## Density, mean nearest-neighbour distance and minimum direct gap in a set of crystals that contain germanium

Here are 9 crystals that contain germanium. The columns show density, mean nearest-neighbour distance and minimum direct gap. These are calculated values. The method is mBEEF, and the program is VASP. The atomic mass column needs no calculation. The formula fixes it.

```
crystal           density (g/cm³)  mean atomic mass (u)  mean nearest-neighbour distance (Å)  minimum direct gap (eV)
SiGeO4 (I-4)                 2.95                    27                                1.634                    5.580
Ca2GeO4 (I4/mmm)             4.34                    31                                1.999                    4.389
GeO2 (P3_121)                4.11                    35                                1.737                    4.288
TiGeO4 (I-4m2)               4.66                    31                                1.893                    3.127
BeAg2GeS4 (I-4)              4.44                    53                                2.245                    2.107
Si7Ge (R3m)                  2.77                    34                                2.348                    1.853
Be2GeSnAs4 (I-4)             5.04                    64                                2.325                    1.366
SiGe3 (P-4m2)                4.68                    61                                2.417                    1.177
GeTe (R3m)                   6.21                   100                                2.851                    0.502
```

Compare the density with the mean atomic mass. Crystals with a higher density mostly have a higher mean atomic mass too. This is a tendency, not a rule. Not every pair fits. TiGeO4 has the higher density, 4.66 g/cm³ compared with 4.11 g/cm³ for GeO2. Its mean atomic mass, 31 u, is lower than the 35 u of GeO2. The atoms of GeO2 are heavier than those of TiGeO4. Still, GeO2 is less dense. Its volume per atom is 14.090 Å³. For TiGeO4 it is 10.958 Å³. Density is mean atomic mass divided by volume per atom. So this difference in volume explains the result. Among these crystals, GeTe has the highest density. Si7Ge has the lowest one.